**Change in volume per atom, distance to the site's neighbours and density of states near the Fermi level across selenium-doped crystals**

This brief covers 9 selenium-doped crystals. Their change in volume per atom, distance to the site's neighbours and density of states near the Fermi level, as listed in the table, were calculated with PBEsol in VASP 6.6.1.

| crystal | crystal structure | defect | change in volume (%) | mean distance to neighbours (Å) | DOS within 0.4 eV of the Fermi level (states/eV per atom) |
|---|---|---|---|---|---|
| Cu3AsS4 | P-43m | Se-doped, cell of 32 atoms | 1.06 | 2.3879 | 0.39 |
| KCu4S3 | P4/mmm | Se-doped, cell of 32 atoms | 0.98 | 2.4114 | 0.50 |
| Hf2TiCN2 | P3m1 | Se-doped, cell of 24 atoms | 4.89 | 2.4514 | 0.29 |
| SiAs2 | Pa-3 | Se-doped, cell of 24 atoms | 0.53 | 2.5748 | 0.21 |
| Li2GaPTe | P4/mmm | Se-doped, cell of 25 atoms | 1.36 | 2.6191 | 0.23 |
| Ga2InSb2As | P3m1 | Se-doped, cell of 24 atoms | 1.49 | 2.7026 | 0.14 |
| Mg2AsH | P4/mmm | Se-doped, cell of 32 atoms | 0.61 | 2.8547 | 0.07 |
| YSb | rock salt | Se-doped, cell of 32 atoms | −1.09 | 3.0127 | 0.18 |
| SrHfSb2 | R-3m | Se-doped, cell of 28 atoms | −1.34 | 3.0151 | 0.28 |

Distance to the site's neighbours and density of states near the Fermi level broadly run against each other in this set, with a larger distance to the site's neighbours usually matched by a lower density of states near the Fermi level. The tendency does not hold for Se-doped SrHfSb2 and Se-doped Ga2InSb2As. Although Se-doped SrHfSb2 has a larger distance to the site's neighbours (3.0151 Å, against 2.7026 Å for Se-doped Ga2InSb2As), its density of states near the Fermi level of 0.28 states/eV per atom is higher than the 0.14 states/eV per atom of Se-doped Ga2InSb2As. In terms of density of states near the Fermi level, Se-doped KCu4S3 (0.50 states/eV per atom) and Se-doped Mg2AsH (0.07 states/eV per atom) mark the two ends of the range.